For 8 crystals that contain lead, the table gives the effective electron mass, band gap and volume per atom. These are calculated values, obtained with r2SCAN+rVV10 in the unnamed plane-wave code. The mean atomic mass is not a calculated result. It follows directly from the chemical formula.

```
crystal,electron mass (mₑ),mean atomic mass (u),band gap (eV),volume per atom (Å³)
GeSnPb6Se8 (Cm),0.238,129.1,0.334,30.53
ZnPbTe2 (P6_3mc),0.226,131.9,0.701,32.62
ZnPbSe2 (P6_3mc),0.271,107.6,0.848,26.81
CuPb2TeO6 (I4/m),1.446,70.2,1.022,12.78
ZnPbS2 (P6_3mc),0.330,84.2,1.043,23.69
Zr2Pb3O7 (I4/mmm),0.423,76.3,2.422,15.01
PbBr2 (P6_3mc),0.438,122.3,2.894,35.11
CaPb3I8 (P-3m1),0.442,139.7,3.009,41.92
```

As a rough rule in this set, the larger the band gap, the larger the effective electron mass, with some pairs breaking the pattern. A case that breaks the pattern is Zr2Pb3O7. Its band gap of 2.422 eV is larger than the 1.022 eV of CuPb2TeO6, and yet its effective electron mass, at 0.423 mₑ, is smaller than the 1.446 mₑ of CuPb2TeO6. The largest effective electron mass in the table belongs to CuPb2TeO6, at 1.446 mₑ. At the other end, ZnPbTe2 has the smallest effective electron mass, at 0.226 mₑ.